## Density of states near the Fermi level and work function for a set of films with (10-10) faces

The table below lists the density of states near the Fermi level and work function of 9 films with (10-10) faces, all calculated with AM05 in SIESTA. Before these calculations, all structures were relaxed with PBE.

```
crystal,crystal structure,film,DOS within 0.2 eV of the Fermi level (states/eV per atom),work function (eV)
HfN(10-10),NiAs type,13.6 Å,0.332,3.06
TaN(10-10),P-62m,15.1 Å,0.350,3.38
Li2Ga4PtRh(10-10),R-3m,5.0 Å,0.425,3.67
MgIn5(10-10),P-62m,10.1 Å,0.470,3.76
NbReSi(10-10),P-62m,11.9 Å,0.524,4.20
Ti2CN(10-10),P-3m1,10.4 Å,0.558,2.40
TiTaB2(10-10),R-3m,4.7 Å,0.606,3.43
YRe2(10-10),P6_3/mmc,9.4 Å,0.632,2.46
FePd(10-10),R-3m,6.3 Å,0.865,4.57
```

Judging from these values, work function and density of states near the Fermi level are not related in any evident manner.